The table below lists surface energy and band gap for 17 films that contain antimony, calculated with PBEsol in GPAW 26.7.0.

| crystal | crystal structure | film | surface energy (J/m²) | band gap (eV) |
|---|---|---|---|---|
| TiGeSb(100) | P4/nmm | 3.7 Å | 1.303 | 0.00 |
| Y2Ni2BiSb(11-20) | R3m | 4.5 Å | 1.264 | 0.33 |
| LaSb(110) | rock salt | 9.1 Å | 1.028 | 0.00 |
| Al6SbAsP4(010) | Cm | 6.0 Å | 1.005 | 0.00 |
| AlGa2SbAs2(010) | Imm2 | 6.2 Å | 0.682 | 0.00 |
| Al2In3SbP4(010) | Cm | 8.2 Å | 0.664 | 1.20 |
| Al2GaSb3(010) | Imm2 | 13.0 Å | 0.659 | 0.56 |
| Li3Sb(110) | Fm-3m | 11.5 Å | 0.635 | 0.87 |
| Al2InSbAs2(100) | Imm2 | 8.4 Å | 0.607 | 0.79 |
| AlGaInSb3(100) | Imm2 | 6.7 Å | 0.558 | 0.00 |
| AlIn2Sb3(100) | I-4m2 | 9.1 Å | 0.501 | 0.70 |
| In6Sb2AsP3(010) | Cm | 13.0 Å | 0.474 | 0.65 |
| CuSbS2(100) | Pnma | 9.0 Å | 0.447 | 0.32 |
| In5BiSb4(100) | Imm2 | 9.3 Å | 0.419 | 0.62 |
| MgIn2Sb(010) | Cm | 8.2 Å | 0.415 | 0.00 |
| Ni2PdSb4(001) | C2/m | 5.3 Å | 0.384 | 0.00 |
| InBSb2(11-20) | P3m1 | 4.0 Å | 0.264 | 0.65 |

There is no discernible trend of surface energy with band gap among these entries. 8 of the crystals contain indium. Their mean surface energy is 0.488 J/m², compared with 0.823 J/m² for the rest.